### Calculated elastic constant C13, minimum optical phonon frequency and formation energy for crystals that contain lithium

The table below lists the elastic constant C13, minimum optical phonon frequency and formation energy of 10 crystals that contain lithium, all calculated with PET-OMAD-S in UPET 0.3.1.

```
crystal     structure  C13 (GPa)  min. optical phonon at Γ (cm⁻¹)  formation energy (eV/atom)
NaLiSc2Se4     P4/mmm      22.71                               53                       -1.46
CsLiTe         P4/nmm      10.31                               46                       -1.09
Li2CdSiTe4        I-4      23.52                               39                       -0.48
Li4CdPdPb2        R3m      21.44                               36                       -0.36
Li3Ga2           R-3m       6.87                              136                       -0.34
Li2Cd4AuPt        R3m      26.97                               47                       -0.31
LiBe2Ge2       P4/nmm      27.84                               70                       -0.03
LiZnH2         P4/mmm      18.83                              -35                       -0.03
LiCdC12        P6/mmm     -48.57                              -28                        0.00
Li2Cu             R3m      11.94                              114                        0.05
```

The highest formation energy in the table belongs to Li2Cu (0.05 eV/atom). The lowest belongs to NaLiSc2Se4 (-1.46 eV/atom). There is no obvious tendency linking formation energy and elastic constant C13 among these crystals. Look at the signs in the phonon table. Any negative entry is how an imaginary frequency is written, and an imaginary frequency tells us the structure is not stable in this form.